The band gap and volume per atom given here for 11 crystals that contain fluorine came from PBE+D3(BJ) calculations run in VASP 6.6.1.

| crystal | structure | band gap (eV) | volume per atom (Å³) |
|---|---|---|---|
| AlH4NF4 | I4/mcm | 6.6 | 8.3 |
| CaMgF4 | Pmmn | 6.6 | 11.8 |
| TaAsF8 | Cmmm | 2.8 | 15.2 |
| VOF3 | Pnc2 | 2.2 | 13.8 |
| NbSbF8 | Cmmm | 1.9 | 14.5 |
| CuSbBr2F2 | Pmn2_1 | 0.9 | 20.0 |
| Rb5PF2 | P4/mmm | 0.0 | 34.6 |
| MoAsF | P-6m2 | 0.0 | 15.5 |
| ScCuCl2F2 | P4mm | 0.0 | 16.6 |
| SnBiF | P3m1 | 0.0 | 21.7 |
| KCuF2 | P4/mmm | 0.0 | 15.3 |

Rb5PF2 came out with the largest volume per atom (34.6 Å³), while AlH4NF4 had the smallest (8.3 Å³). Where the volume per atom was larger, the band gap was mostly smaller. An example that did not follow was CuSbBr2F2 against KCuF2. The volume per atom was 20.0 Å³ for CuSbBr2F2 and 15.3 Å³ for KCuF2, yet the band gap of CuSbBr2F2 (0.9 eV) was larger than that of KCuF2 (0.0 eV). The volume per atom was about the same for TaAsF8 (15.2 Å³) and KCuF2 (15.3 Å³), while the band gap was not: 2.8 eV for TaAsF8, 0.0 eV for KCuF2.